The following table holds energy of the first bright exciton and exciton binding energy of 12 crystals of four elements, as computed with HSE06+BSE in VASP 6.6.1. The structures come from an earlier relaxation with HSE06+D3, a different method from the one used here. Mean atomic mass needs no calculation. The formula fixes it.

| crystal | first bright exciton (eV) | binding energy of the lowest direct exciton (eV) | mean atomic mass (u) |
|---|---|---|---|
| PbH9C3Cl (P2_1/m) | 4.09 | 1.090 | 20.55 |
| TeH4CN2 (Pnma) | 2.58 | 1.168 | 21.46 |
| ZrWMoO8 (P3m1) | 3.67 | 1.314 | 45.36 |
| SnH9C3Cl (P2_1/m) | 4.50 | 1.574 | 14.23 |
| RuC3Br2O3 (C2/m) | 2.32 | 1.703 | 38.32 |
| H4SeCN2 (P2_12_12) | 3.54 | 1.817 | 15.38 |
| H4CN2O (P2_1/c) | 4.78 | 2.003 | 7.51 |
| H4SeCN2 (P-42_1m) | 3.49 | 2.161 | 15.38 |
| AsPN2F4 (Cm) | 4.42 | 2.175 | 26.24 |
| H4CN2O (P-42_1m) | 5.43 | 2.402 | 7.51 |
| H4CSN2 (P2_1/c) | 4.66 | 2.431 | 9.51 |
| H4CSN2 (P-42_1m) | 4.09 | 2.471 | 9.51 |

- The energy of the first bright exciton and the mean atomic mass tend to move in opposite directions: a higher energy of the first bright exciton usually comes with a lower mean atomic mass.
- Compare AsPN2F4 with H4SeCN2 (P2_12_12): the energy of the first bright exciton of AsPN2F4 is higher (4.42 eV against 3.54 eV), and still its mean atomic mass is higher, at 26.24 u against 15.38 u.
- Among these crystals, H4CN2O (P-42_1m) shows the highest energy of the first bright exciton (5.43 eV), while RuC3Br2O3 shows the lowest (2.32 eV).

These results do not settle whether all the crystals can be made. A few of them exist only on paper.